Effective hole mass, minimum direct gap and formation energy for crystals that contain oxygen: calculated values

For 8 crystals that contain oxygen, we calculated effective hole mass, minimum direct gap and formation energy with LDA as implemented in Quantum ESPRESSO 7.5, and the results are collected below. These calculations say nothing about whether every crystal here can actually be made. Some are known only on paper.

| crystal | structure | hole mass (mₑ) | minimum direct gap (eV) | formation energy (eV/atom) |
|---|---|---|---|---|
| Cu3AgO2 | Cmce | 0.3 | 0.6 | -0.44 |
| Sc2ZnO4 | spinel | 0.9 | 3.0 | -3.27 |
| TiO2 | Pbcn | 1.4 | 2.7 | -3.44 |
| Zr2TeSO2 | P2_1 | 0.6 | 1.9 | -2.48 |
| NbAlO4 | C2/c | 1.1 | 2.8 | -3.18 |
| HfTiSiGeO8 | I-4m2 | 2.2 | 3.1 | -3.08 |
| NbAlPb2O6 | Pmm2 | 0.4 | 1.4 | -2.49 |
| AlGaO3 | R3c | 1.5 | 4.3 | -2.81 |

For the minimum direct gap, the extremes are AlGaO3 (4.3 eV) and Cu3AgO2 (0.6 eV). On the whole, the effective hole mass follows the minimum direct gap: a crystal with a larger minimum direct gap usually has a larger effective hole mass. The tendency does not hold for Sc2ZnO4 compared with TiO2. Although the minimum direct gap of Sc2ZnO4 is larger, at 3.0 eV against 2.7 eV, its effective hole mass of 0.9 mₑ is smaller than the 1.4 mₑ of TiO2.